Values of density of states near the Fermi level and Poisson's ratio for crystals of two elements

The table below holds the density of states near the Fermi level and Poisson's ratio of 8 crystals of two elements. All values were calculated with PBE+D3(BJ) in VASP 6.6.1.

| crystal | structure | DOS within 0.2 eV of the Fermi level (states/eV per atom) | Poisson's ratio |
|---|---|---|---|
| La3Sn | Cu3Au type | 1.3 | 0.259 |
| RuSe2 | P6_3/mmc | 1.0 | 0.351 |
| BiTe | NiAs type | 0.6 | 0.412 |
| PdTe2 | CdI2 type | 0.5 | 0.309 |
| GaS | P6_3/mmc | 0.4 | 0.242 |
| MoS2 | R-3m | 0.3 | 0.166 |
| HfTe2 | P6_3mc | 0.3 | 0.231 |
| InN | rock salt | 0.0 | 0.248 |

No crystal in the table exceeds the Poisson's ratio of BiTe (0.412), and none falls below that of MoS2 (0.166). Where the density of states near the Fermi level is higher, the Poisson's ratio is mostly higher too. The tendency does not hold for La3Sn and BiTe: the density of states near the Fermi level of La3Sn is higher (1.3 states/eV per atom against 0.6 states/eV per atom), but its Poisson's ratio, 0.259, is lower than that of BiTe, 0.412.